**Results for crystals of three elements: formation energy and volume per atom**

For 8 crystals of three elements we compute the formation energy and volume per atom with PBE in VASP. The table gives the values. The column for the mean atomic mass follows from each formula and needs no calculation.

\begin{tabular}{lrrrr}
\hline
crystal & structure & formation energy (eV/atom) & volume per atom (Å³) & mean atomic mass (u) \\
\hline
Sm2FeGe3 & P6/mmm & -0.609 & 20.95 & 96 \\
GaAuBi2 & P3m1 & 0.132 & 33.13 & 171 \\
Tm9Mn4C & Cmcm & 0.053 & 21.92 & 125 \\
LiMnO2 & R3m & -1.735 & 9.65 & 23 \\
PrCr4Ge2 & P4\_2/mnm & -0.041 & 16.19 & 71 \\
In4B3P7 & R3m & 0.136 & 19.73 & 51 \\
ZrNbO2 & P-6 & -2.123 & 12.41 & 54 \\
GePb4C3 & Cm & 0.778 & 21.29 & 117 \\
\hline
\end{tabular}

Among the crystals, GePb4C3 reaches the highest formation energy with 0.778 eV/atom, while ZrNbO2 shows the lowest formation energy with -2.123 eV/atom. In most cases a larger volume per atom comes with a higher formation energy. GaAuBi2 departs from this tendency. Its volume per atom is larger than that of GePb4C3 (33.13 Å³ against 21.29 Å³), but its formation energy is lower (0.132 eV/atom against 0.778 eV/atom). Another exception concerns Tm9Mn4C and In4B3P7. The volume per atom of Tm9Mn4C reaches 21.92 Å³, while that of In4B3P7 is 19.73 Å³, but the formation energy of Tm9Mn4C is lower at 0.053 eV/atom compared with 0.136 eV/atom for In4B3P7. Sm2FeGe3 and GePb4C3 have nearly the same volume per atom (20.95 Å³ and 21.29 Å³), but clearly different values of the formation energy (-0.609 eV/atom and 0.778 eV/atom).